Crystals that contain vanadium and their calculated longitudinal speed of sound and transverse speed of sound

Calculations with PBE in SIESTA yielded the longitudinal speed of sound and transverse speed of sound of 8 crystals that contain vanadium, which are listed below.

```
crystal               longitudinal speed of sound (km/s)  transverse speed of sound (km/s)
VC (rock salt)                                    10.051                               6.1
VN (rock salt)                                     9.254                               5.1
TaVN2 (P-6m2)                                      7.681                               4.7
VNiSi (half-Heusler)                               6.888                               3.6
VZn3 (Cu3Au type)                                  5.504                               3.2
ZrVCl6 (Fm-3m)                                     5.470                               3.0
NbV (CsCl type)                                    5.276                               1.8
VNiF (R3m)                                         4.341                               2.1
```

- The transverse speed of sound tends to be higher where the longitudinal speed of sound is higher, although the trend is not strict.
- An exception is NbV: its longitudinal speed of sound (5.276 km/s) is higher than that of VNiF (4.341 km/s), yet its transverse speed of sound (1.8 km/s) is lower than that of VNiF (2.1 km/s).
- The longitudinal speed of sound is highest for VC (10.051 km/s) and lowest for VNiF (4.341 km/s).